Computed density of states near the Fermi level and volume per atom across crystals of space group C2/m

For 9 crystals of space group C2/m, the density of states near the Fermi level and volume per atom were calculated with PBE using CP2K 2026.2. The results are given below. The mean atomic mass is derived from the formula of each crystal and is not a calculated quantity.

| crystal | mean atomic mass (u) | DOS within 0.2 eV of the Fermi level (states/eV per atom) | volume per atom (Å³) |
|---|---|---|---|
| Ti4AlN5 | 28.85 | 0.314 | 9.4 |
| LiZr2S4 | 45.38 | 0.337 | 20.8 |
| Zr5C2N3 | 52.22 | 0.251 | 12.5 |
| Sr2ZrAs4C | 72.27 | 0.496 | 21.8 |
| Ta2Nb4C3 | 85.51 | 0.330 | 14.1 |
| Ta3S4 | 95.87 | 0.416 | 17.4 |
| Hf5CN4 | 96.05 | 0.261 | 11.7 |
| TiW4 | 156.65 | 0.639 | 16.0 |
| TaW7 | 183.48 | 0.384 | 16.2 |

Crystals with a higher density of states near the Fermi level tend to have a larger volume per atom. The tendency does not hold for TiW4 and LiZr2S4. Although TiW4 has the higher density of states near the Fermi level, 0.639 states/eV per atom compared with 0.337 states/eV per atom, its volume per atom of 16.0 Å³ is smaller than the 20.8 Å³ of LiZr2S4.